We calculated the Fermi velocity and mean nearest-neighbour distance for 9 crystals of space group P-6m2 and collected the results in the table below. The method was LDA, and the program was VASP. The mean atomic mass in the table was not a result of the calculations. It followed directly from the chemical formula.

| crystal | mean Fermi velocity (×10⁵ m/s) | mean nearest-neighbour distance (Å) | mean atomic mass (u) |
|---|---|---|---|
| Au2PdSn | 6.96 | 2.705 | 154.77 |
| Ti2SiPb | 2.79 | 2.596 | 82.75 |
| HfWN2 | 2.87 | 2.180 | 97.59 |
| Cu3Sn | 7.80 | 2.497 | 77.34 |
| Au2PdPt | 6.26 | 2.770 | 173.86 |
| VMoN2 | 3.86 | 2.073 | 43.73 |
| Ag3Sn | 12.34 | 2.849 | 110.58 |
| MnFe3 | 3.31 | 2.366 | 55.62 |
| HfTaN2 | 5.04 | 2.195 | 96.86 |

The mean nearest-neighbour distance was largest for Ag3Sn at 2.849 Å and smallest for VMoN2 at 2.073 Å. As a rule, a higher mean atomic mass went along with a larger mean nearest-neighbour distance in this table. The rule was a tendency, and it had exceptions. The trend did not hold for every pair. HfWN2 had the higher mean atomic mass (97.59 u against 77.34 u), yet its mean nearest-neighbour distance (2.180 Å) was smaller than that of Cu3Sn (2.497 Å).